For 8 crystals of space group I-4m2, the table gives the mean nearest-neighbour distance, net spin moment per atom, density of states near the Fermi level and degree of spin polarisation near the Fermi level as calculated with PBEsol in VASP.

| crystal | mean nearest-neighbour distance (Å) | net moment per atom (μB) | DOS within 0.2 eV of the Fermi level (states/eV per atom) | degree of spin polarisation (%) |
|---|---|---|---|---|
| LaCoAgGe2 | 2.643 | 0.3 | 0.74 | 46.17 |
| CaCoAgAs2 | 2.624 | 0.2 | 0.74 | 48.90 |
| DyNbS4 | 2.455 | 0.8 | 1.70 | 94.55 |
| ErCoAgB2 | 2.169 | 0.5 | 2.20 | 65.16 |
| VSbO4 | 1.996 | 0.3 | 0.35 | 66.25 |
| FePdB2 | 1.987 | 0.2 | 0.63 | 70.05 |
| MnCoCu2O4 | 1.978 | 0.6 | 0.43 | 35.75 |
| Zn4CuO5 | 1.965 | 0.1 | 0.30 | 61.69 |

No crystal in the table exceeds the density of states near the Fermi level of ErCoAgB2 (2.20 states/eV per atom), and none falls below that of Zn4CuO5 (0.30 states/eV per atom). The mean nearest-neighbour distance and the density of states near the Fermi level tend to increase together across the table. The tendency does not hold for LaCoAgGe2 and ErCoAgB2: the mean nearest-neighbour distance of LaCoAgGe2 is larger (2.643 Å against 2.169 Å), but its density of states near the Fermi level, 0.74 states/eV per atom, is lower than that of ErCoAgB2, 2.20 states/eV per atom. Averaged over the 3 crystals that contain oxygen, the density of states near the Fermi level is 0.36 states/eV per atom, against 1.20 states/eV per atom for the rest.